Crystals of four elements and their calculated density and mean nearest-neighbour distance

This table gives the density and mean nearest-neighbour distance of 13 crystals of four elements, as obtained from r2SCAN calculations carried out in VASP. Unlike the other columns, the mean atomic mass does not come from the calculations but simply from the formula.

```
crystal                density (g/cm³)  mean nearest-neighbour distance (Å)  mean atomic mass (u)
WSnTeSe3 (C2/m)                   6.53                               2.6085                111.18
HfVW2Si4 (Pmm2)                   9.76                               2.5455                 88.68
In3Ni6Cu2Ag (P-6m2)               8.29                               2.5185                 77.63
AlGaIn2As4 (Amm2)                 5.09                               2.5150                 78.25
Zn3Cd2TeS4 (R3m)                  4.79                               2.4149                 67.68
Zn2Cd2SeS3 (P3m1)                 4.74                               2.4010                 66.34
Hf3WCN3 (P4mm)                   14.08                               2.1807                 96.67
Ti2VCN2 (I4mm)                    5.49                               2.0755                 31.12
Si3GeSnC3 (P3m1)                  4.59                               1.9920                 38.95
MgV2ZnF10 (C2)                    3.66                               1.9218                 27.25
LiNb2AlO6 (Pmm2)                  4.55                               1.8480                 31.57
InCuSiO4 (I2_12_12_1)             5.23                               1.7617                 38.64
LuYSi2O7 (C2)                     5.09                               1.7371                 39.28
```

At the two ends of the range in mean nearest-neighbour distance are WSnTeSe3, with 2.6085 Å, and LuYSi2O7, with 1.7371 Å. In most cases, a larger mean nearest-neighbour distance goes together with a higher mean atomic mass. The trend does not hold for Ti2VCN2 and LuYSi2O7. Although Ti2VCN2 has the larger mean nearest-neighbour distance of the two (2.0755 Å against 1.7371 Å), its mean atomic mass is lower than that of LuYSi2O7 (31.12 u against 39.28 u).